Mean nearest-neighbour distance, elastic constant C11 and Poisson's ratio of crystals of space group I4mm

For this exercise I calculated the mean nearest-neighbour distance, elastic constant C11 and Poisson's ratio of 7 crystals of space group I4mm with PBEsol, running VASP, and collected the results in the table below.

```
crystal,mean nearest-neighbour distance (Å),C11 (GPa),Poisson's ratio
CoNiPd,2.474,380.8,0.3041
LaGa3Rh,2.599,133.8,0.3545
ZrHf2CN2,2.258,515.8,0.2179
CdSnO2,2.167,98.6,0.3841
KNa2AgO2,2.197,70.4,0.4143
SrMg2AlIn,2.916,42.5,0.3638
ZrHfZn,2.872,163.1,0.3180
```

As a rule, where the Poisson's ratio is higher, the elastic constant C11 is lower. Compare CdSnO2 with SrMg2AlIn: with Poisson's ratio values of 0.3841 and 0.3638, the Poisson's ratio of CdSnO2 is higher. Its elastic constant C11, however, is higher, at 98.6 GPa against 42.5 GPa.